# Calculated electron affinity and ionisation energy of films that contain bismuth

The following table summarises calculated electron affinity and ionisation energy for 7 films that contain bismuth, obtained with PBE+D4 in VASP 6.6.1. The crystal structures were not relaxed with the method used for the properties but, in a preceding step, with PBEsol.

```
crystal           crystal structure    film  electron affinity (eV)  ionisation energy (eV)
Bi2SeO2(101)                 I4/mmm  11.1 Å                     3.2                    4.54
Bi2O3(010)                   P2_1/c  12.1 Å                     2.8                    5.00
AlBBiAs(11-20)                  R3m   5.9 Å                     4.3                    4.42
K2ZnCdBi2(11-20)              P-6m2   9.6 Å                     3.2                    3.81
Bi2TeO2(101)                 I4/mmm  11.4 Å                     3.3                    3.89
BiSb3Te5Se(010)                  Cm   4.3 Å                     3.5                    4.78
BiSeCl(001)                    Pnma  15.0 Å                     4.2                    5.91
```

The ionisation energy and the electron affinity do not appear to be related in any consistent way for these crystals. Averaged over the 3 crystals that contain selenium, the ionisation energy is 5.08 eV, compared with 4.28 eV for the others. The two ends of the range in ionisation energy are marked by BiSeCl(001), with 5.91 eV, and by K2ZnCdBi2(11-20), with 3.81 eV.